The elastic constant C12, minimum direct gap and Debye temperature shown for these 13 crystals of three elements are calculated values, obtained with HSE06 in the unnamed code.

```
crystal	structure	C12 (GPa)	minimum direct gap (eV)	elastic Debye temperature (K)
CaPbO3	R-3	114.66	3.18	372
Al2HgTe4	P-42m	33.50	1.59	185
ZnWN2	P6_3/mmc	213.48	2.37	528
MgWN2	P6_3/mmc	178.98	2.44	717
AlGaSe5	I-4	-14.22	2.48	242
ScAuO2	R-3m	72.98	2.95	338
Cd2SeO	P-4m2	65.95	0.87	202
Zn2SeO	P-4m2	65.98	1.48	322
ScSiO	R-3m	85.39	1.51	633
GaIn4N5	R-3m	153.62	1.42	503
Mg2Cd3S5	I-4m2	34.73	2.87	265
ZnAl2Te4	P-42m	32.13	2.35	226
ScAgS2	P3m1	44.51	3.07	284
```

Across the table, elastic constants C12 run from -14.22 GPa for AlGaSe5 to 213.48 GPa for ZnWN2. In most rows, elastic constant C12 and Debye temperature move together: a higher elastic constant C12 usually comes with a higher Debye temperature. The rule does not hold for every pair. Al2HgTe4 has a higher elastic constant C12 than AlGaSe5 (33.50 GPa against -14.22 GPa), yet a lower Debye temperature (185 K against 242 K). Cd2SeO and Mg2Cd3S5 break the pattern as well. At 65.95 GPa, Cd2SeO has the higher elastic constant C12 of the two, compared with 34.73 GPa for Mg2Cd3S5, and its Debye temperature is nevertheless lower, at 202 K against 265 K. The 3 crystals that contain nitrogen have a mean elastic constant C12 of 182.03 GPa, against 53.56 GPa for the rest.